## Gap between filled and empty levels and defect formation energy of point defects in crystals that contain oxygen

The following table contains calculated gap between filled and empty levels and defect formation energy for 10 point defects in crystals that contain oxygen. The calculations used PBEsol as implemented in GPAW 26.7.0.

| crystal | crystal structure | defect | gap between filled and empty levels (eV) | defect formation energy (eV) |
|---|---|---|---|---|
| BaSnO3 | cubic perovskite | Ba vacancy, cell of 39 atoms | 0.00 | 9.042 |
| Cu8SO3 | P-42m | S-on-Cu antisite (next to 2 O), cell of 24 atoms | 0.00 | 0.912 |
| Cu7AgO4 | P2/m | Cu vacancy (site 4 of 4), cell of 23 atoms | 0.00 | 0.659 |
| MgZnGe2O6 | R3 | Zn-on-Ge antisite (site 1 of 2), cell of 40 atoms | 0.18 | 4.494 |
| Ba3SrMo4O16 | P1 | O vacancy (site 7 of 16), cell of 23 atoms | 1.23 | 5.136 |
| CaSbAsO6 | P312 | Ca interstitial, cell of 28 atoms | 1.54 | -0.790 |
| Ti4PbP6O24 | R-3 | O vacancy (site 2 of 4), cell of 34 atoms | 2.02 | 4.247 |
| BaTaSbO6 | P312 | O vacancy, cell of 26 atoms | 2.31 | 3.485 |
| SiGe2SnO8 | P1 | O vacancy (site 2 of 8), cell of 35 atoms | 3.25 | 2.882 |
| Si3SnO8 | C2 | O vacancy (site 4 of 4), cell of 23 atoms | 3.81 | 3.525 |

For these crystals, the defect formation energy and the gap between filled and empty levels appear unrelated. Of the crystals listed, the Ba vacancy in BaSnO3 has the highest defect formation energy (9.042 eV) and the Ca interstitial in CaSbAsO6 the lowest (-0.790 eV).

Only neutral defects are treated, and the energies assume that atoms are exchanged with the pure elements.